### Band gap, bulk modulus and volume per atom across crystals of space group P-4m2

For 7 crystals of space group P-4m2, PBE+D3(BJ) calculations in SIESTA yield the band gap, bulk modulus and volume per atom shown in the table. Unlike the other columns, the mean atomic mass follows from the formula rather than from the calculations.

```
crystal   mean atomic mass (u)  band gap (eV)  bulk modulus (GPa)  volume per atom (Å³)
Ga2AsP                    61.3          1.081               74.53                21.866
MgCu2Se2                  61.9          0.000               74.43                19.340
Al2SbAs                   62.7          0.785               60.50                26.177
Ga2SbAs                   84.0          0.000               57.04                26.237
In2SbP                    95.6          0.000               51.24                30.387
HgCdTe2                  142.1          0.203               50.16                34.174
GaInSb2                  107.0          0.000               44.86                32.393
```

Crystals with a higher bulk modulus mostly have a lower mean atomic mass. HgCdTe2 and GaInSb2 go the other way. HgCdTe2 has the higher bulk modulus, 50.16 GPa against 44.86 GPa, and still its mean atomic mass is higher, 142.1 u against 107.0 u. The bulk modulus ranges from 44.86 GPa for GaInSb2 up to 74.53 GPa for Ga2AsP. Measured band gaps are usually larger than those that PBE+D3(BJ) gives.